Formation energy, bulk modulus and band gap for a set of crystals of space group C2/m

Below are the formation energy, bulk modulus and band gap of 7 crystals of space group C2/m. The values come from PBEsol calculations done in the unnamed plane-wave code, not from measurement.

```
crystal,formation energy (eV/atom),bulk modulus (GPa),band gap (eV)
SrHfC4,0.030,113.65,0.00
AlCuAg,-0.083,126.78,0.00
Zr2Ta2ReW,-0.214,204.69,0.00
Zr2V2ReW,-0.239,203.27,0.00
Sc3Al2GaN6,-1.366,218.58,0.69
Li3InCo2O6,-1.565,127.36,0.95
Zr5HfN6,-1.930,271.98,0.00
```

As a rule, the bulk modulus tends to be lower where the formation energy is higher. An example that does not fit is Zr2Ta2ReW, whose formation energy (-0.214 eV/atom) is higher than that of Li3InCo2O6 (-1.565 eV/atom), although its bulk modulus (204.69 GPa) is higher than that of Li3InCo2O6 (127.36 GPa). Splitting the table helps here: 3 crystals contain zirconium, with a mean bulk modulus of 226.65 GPa, while the other crystals average 146.59 GPa.